Calculated density, minimum direct gap and volume per atom of crystals of space group P3m1

Runs with revPBE in SIESTA give the density, minimum direct gap and volume per atom of 9 crystals of space group P3m1 shown below. The atomic mass column needs no calculation. Each value derives from the formula.

| crystal | density (g/cm³) | mean atomic mass (u) | minimum direct gap (eV) | volume per atom (Å³) |
|---|---|---|---|---|
| GaAl3N4 | 3.9 | 26 | 3.21 | 11.07 |
| ScGaN2 | 4.4 | 36 | 2.19 | 13.51 |
| AlGaIn2N4 | 5.7 | 48 | 0.55 | 13.92 |
| GaInN2 | 6.1 | 53 | 0.18 | 14.39 |
| YGaN2 | 5.0 | 47 | 0.97 | 15.55 |
| Al2AsP | 2.9 | 40 | 1.90 | 22.62 |
| Zn6TeS5 | 4.1 | 57 | 0.25 | 22.72 |
| Cd2TeSe | 5.2 | 108 | 0.26 | 34.59 |
| MgCd3Te4 | 4.8 | 109 | 0.95 | 37.53 |

- As a rule, where the minimum direct gap is larger, the density is lower.
- Not every pair follows the rule. The minimum direct gap of YGaN2 is larger than that of Zn6TeS5, 0.97 eV against 0.25 eV, yet its density, 5.0 g/cm³, is higher than that of Zn6TeS5, 4.1 g/cm³.
- The highest density belongs to GaInN2 (6.1 g/cm³), the lowest to Al2AsP (2.9 g/cm³).